## Lattice parameter c and density of states near the Fermi level of crystals of the WC type, calculated values

Listed in this table are 11 crystals of the WC type, together with their lattice parameter c and density of states near the Fermi level. All values were calculated with LAK using VASP.

| crystal | c (Å) | DOS within 0.2 eV of the Fermi level (states/eV per atom) |
|---|---|---|
| FeCo | 3.9397 | 1.77 |
| LuHf | 5.3277 | 1.10 |
| HfAl | 4.7903 | 0.98 |
| VSe | 3.2732 | 0.89 |
| ZrHf | 5.1766 | 0.68 |
| BeAl | 4.0697 | 0.36 |
| AlP | 2.9987 | 0.25 |
| MoC | 2.8411 | 0.19 |
| ZrSe | 3.6691 | 0.09 |
| NbN | 2.9291 | 0.06 |
| TaN | 2.9171 | 0.02 |

In general, a larger lattice parameter c is accompanied by a higher density of states near the Fermi level, though the relation is not strict. Compare ZrHf and FeCo: the lattice parameter c is larger for ZrHf (5.1766 Å against 3.9397 Å), whereas the density of states near the Fermi level of ZrHf is lower (0.68 states/eV per atom against 1.77 states/eV per atom). This does not follow the tendency.